## Calculated band gaps of crystals of space group Cmmm that contain oxygen

This table collects PBE results for the band gaps of 8 crystals of space group Cmmm that contain oxygen. I performed the calculations with GPAW. For the crystal structures, I relied on a prior relaxation performed with PBEsol. Note on the mass column: these values follow from the formulas and were not computed.

| crystal | mean atomic mass (u) | band gap (eV) |
|---|---|---|
| TiGe2SnO8 | 36.7 | 1.8 |
| TiTaO4 | 48.8 | 0.0 |
| Ti3GeO8 | 28.7 | 1.6 |
| ScNbO4 | 33.6 | 2.2 |
| VCoO4 | 29.0 | 0.0 |
| Zr2SiGeO8 | 34.3 | 1.4 |
| TiTeO4 | 39.9 | 0.8 |
| Hf2SiGeO8 | 48.8 | 1.7 |

Averaged over the 4 crystals that contain germanium, the band gap is 1.6 eV. The remaining crystals average 0.8 eV. Within this table, the band gap and the mean atomic mass appear to be unrelated.